The electron affinity, ionisation energy and minimum direct gap listed here for 8 sheets that contain tellurium are calculated values. We obtained them with PBE+D3 in CP2K 2026.2. Before these calculations, all structures had been relaxed with PBE+D3(BJ).

| crystal | form | electron affinity (eV) | ionisation energy (eV) | minimum direct gap (eV) |
|---|---|---|---|---|
| BiSb3Te6 | single layer | 4.204 | 5.0 | 1.0 |
| Bi4Te5Se | 2 layers | 4.417 | 4.9 | 0.6 |
| Bi2Sb4Te3Se6 | 2 layers | 4.694 | 5.2 | 0.5 |
| InTe | turned 180°, Te over Te | 3.954 | 5.2 | 1.3 |
| Bi2Te3 | single layer | 4.190 | 5.2 | 1.3 |
| GaTe | 3 layers | 4.168 | 4.7 | 1.0 |
| In2Sb2Te3Se3 | 2 layers | 4.999 | 5.4 | 0.5 |
| Ga2TeSe | 4 layers | 4.031 | 4.7 | 0.7 |

On average, the minimum direct gap is 0.6 eV for the 4 crystals that contain selenium, and 1.1 eV for the rest. The electron affinity and the minimum direct gap mostly move in opposite directions: a larger electron affinity usually comes with a smaller minimum direct gap. Bi2Te3 and Ga2TeSe are an example where the tendency fails: the electron affinity of Bi2Te3 is larger (4.190 eV against 4.031 eV), and still its minimum direct gap, 1.3 eV, is larger than the 0.7 eV found for Ga2TeSe.